### Nitrogen-doped crystals that contain oxygen: gap between filled and empty levels and substitution energy

The following table gives the gap between filled and empty levels and substitution energy of 15 nitrogen-doped crystals that contain oxygen. The values are results of PBEsol calculations carried out in the unnamed plane-wave code.

| crystal | crystal structure | defect | gap between filled and empty levels (eV) | substitution energy (eV) |
|---|---|---|---|---|
| Ba2LaTaO6 | R-3 | N-doped, cell of 30 atoms | 0.330 | 5.4 |
| WMoO6 | P4/nmm | N-doped, cell of 32 atoms | 0.000 | 4.9 |
| TaNbO5 | P2/m | N-doped, cell of 28 atoms | 0.940 | 4.9 |
| Li3AsO4 | Pmn2_1 | N-doped, cell of 32 atoms | 0.500 | 5.3 |
| KNaTa2O6 | P4/mmm | N-doped, cell of 40 atoms | 0.313 | 5.2 |
| Mg3ZnO4 | R-3m | N-doped, cell of 32 atoms | 0.000 | 5.0 |
| InGaZnO4 | R3m | N-doped, cell of 28 atoms | 0.000 | 5.0 |
| VTlO3 | Pbcm | N-doped, cell of 40 atoms | 0.357 | 4.8 |
| NbAlO4 | Pbcn | N-doped, cell of 48 atoms | 0.848 | 5.1 |
| GeO2 | P3_121 | N-doped, cell of 27 atoms | 1.048 | 4.7 |
| Ni3TeO6 | R3 | N-doped, cell of 40 atoms | 0.021 | 2.8 |
| BaTiO3 | Pmm2 | N-doped, +0.8% biaxial strain in the (100) plane, cell of 40 atoms | 0.279 | 5.2 |
| Ga2O3 | C2/m | N-doped, cell of 30 atoms | 1.107 | 4.6 |
| TiNiO3 | R-3 | N-doped, cell of 40 atoms | 0.139 | 3.7 |
| ZnSiO3 | Imm2 | N-doped, cell of 50 atoms | 0.672 | 4.3 |

Similar values of substitution energy need not imply similar values of gap between filled and empty levels: N-doped NbAlO4 and N-doped BaTiO3 have 5.1 eV and 5.2 eV, but 0.848 eV and 0.279 eV. Between substitution energy and gap between filled and empty levels the table reveals no consistent trend.